Using UPET, the Young's modulus, longitudinal speed of sound, Poisson's ratio and elastic constant C44 of 8 crystals that contain tungsten were calculated with PET-OMAD-S. The results are tabulated below.

| crystal | structure | Young's modulus (GPa) | longitudinal speed of sound (km/s) | Poisson's ratio | C44 (GPa) |
|---|---|---|---|---|---|
| HfW2N3 | P-3m1 | 329.2 | 5.8 | 0.345 | 182.1 |
| TiRu6W | P4/mmm | 325.8 | 6.0 | 0.305 | 158.3 |
| W2Mo | I4/mmm | 296.6 | 5.1 | 0.326 | 108.5 |
| HfWC | P3m1 | 266.0 | 4.9 | 0.300 | 87.0 |
| WMoO6 | Fm-3m | 303.0 | 8.2 | 0.274 | 64.2 |
| TiAlW2 | P4/mmm | 158.5 | 4.7 | 0.355 | 63.0 |
| CrW3O12 | R-3 | 111.1 | 4.1 | -0.036 | 55.4 |
| WPbO4 | I4_1/a | 62.0 | 3.4 | 0.352 | 21.2 |

In general, the elastic constant C44 is higher where the Young's modulus is higher. Not all crystals follow this pattern. For WMoO6, the Young's modulus is 303.0 GPa and thus higher than the 296.6 GPa of W2Mo, while the elastic constant C44 of WMoO6 (64.2 GPa) is lower than that of W2Mo (108.5 GPa). The highest elastic constant C44 in the table is found for HfW2N3 (182.1 GPa), the lowest for WPbO4 (21.2 GPa). The 3 crystals that contain oxygen have a mean elastic constant C44 of 46.9 GPa, against 119.8 GPa for the remaining crystals.